# Density and minimum direct gap in crystals that contain lead

This entry collects density and minimum direct gap for 7 crystals that contain lead. None of the values is measured: I calculated all of them in SIESTA 5.4.2 with PBE+U. Some of these crystals exist only on paper, and calculations like these do not show whether all of them can be made.

```
crystal            density (g/cm³)  minimum direct gap (eV)
Sr2TiPbO6 (I4/m)             6.243                    1.190
BaSrSnPbO6 (P3m1)            5.764                    1.424
Ti2SnPbO6 (Fm-3m)            6.782                    1.838
HfTiPb2O6 (R3m)              8.940                    2.716
ZrTiPb2O6 (P4mm)             7.611                    2.793
BaZr2PbO6 (Pmm2)             6.833                    3.431
BaHf2PbO6 (Pmm2)             8.956                    3.476
```

Where one crystal has a larger minimum direct gap than another, its density is usually higher too. The tendency does not hold for BaZr2PbO6 and HfTiPb2O6: with 3.431 eV the minimum direct gap of BaZr2PbO6 is larger than the 2.716 eV of HfTiPb2O6, while the density of BaZr2PbO6, 6.833 g/cm³, is lower than that of HfTiPb2O6, 8.940 g/cm³. The density ranges from 5.764 g/cm³ for BaSrSnPbO6 to 8.956 g/cm³ for BaHf2PbO6.